The table below lists the ionisation energy, electron affinity and minimum direct gap of 13 films that contain indium. All values were calculated with PBE+D3 in CP2K 2026.2. The crystal structures were relaxed beforehand with PBE, a different method from the one used for the values here.

| crystal | crystal structure | film | ionisation energy (eV) | electron affinity (eV) | minimum direct gap (eV) |
|---|---|---|---|---|---|
| In2S3(10-11) | R-3c | 5.5 Å | 5.98 | 4.65 | 1.384 |
| InCuSe2(110) | I-42d | 4.2 Å | 5.24 | 4.05 | 1.191 |
| InN(11-20) | wurtzite | 7.2 Å | 5.38 | 4.84 | 0.624 |
| InAlSb2(11-20) | R3m | 9.1 Å | 4.71 | 3.84 | 1.018 |
| In3Sb2P(11-20) | P3m1 | 9.1 Å | 4.72 | 3.92 | 0.793 |
| Ga2In3P5(100) | I-4m2 | 4.1 Å | 5.48 | 4.06 | 1.412 |
| AlGaInN3(11-20) | P3m1 | 8.2 Å | 5.24 | 4.36 | 0.915 |
| Ga2In2AsP3(11-20) | R3m | 4.1 Å | 5.56 | 3.69 | 1.953 |
| GaInAsP(010) | Cm | 8.2 Å | 5.25 | 3.94 | 1.310 |
| ZnIn2Se4(101) | I-42m | 5.2 Å | 6.27 | 4.89 | 1.643 |
| GaInSbP(11-20) | R3m | 8.6 Å | 4.82 | 3.96 | 0.864 |
| GaInSb2(11-20) | R3m | 11.4 Å | 4.54 | 4.07 | 0.471 |
| InHO2(100) | Pmn2_1 | 6.7 Å | 6.68 | 5.10 | 1.640 |

As a rough rule in this set, the larger the minimum direct gap, the higher the ionisation energy, with some pairs breaking the pattern. A case that breaks the pattern is InAlSb2(11-20). Its minimum direct gap of 1.018 eV is larger than the 0.624 eV of InN(11-20), and yet its ionisation energy, at 4.71 eV, is lower than the 5.38 eV of InN(11-20). Likewise, Ga2In2AsP3(11-20) has a larger minimum direct gap than InHO2(100) (1.953 eV and 1.640 eV), while its ionisation energy of 5.56 eV is lower than the 6.68 eV found for InHO2(100). At 1.953 eV, Ga2In2AsP3(11-20) tops the table in minimum direct gap, while GaInSb2(11-20) sits at the bottom with 0.471 eV. Among these crystals, 4 contain antimony. Their mean minimum direct gap is 0.786 eV, while the rest have a mean minimum direct gap of 1.341 eV.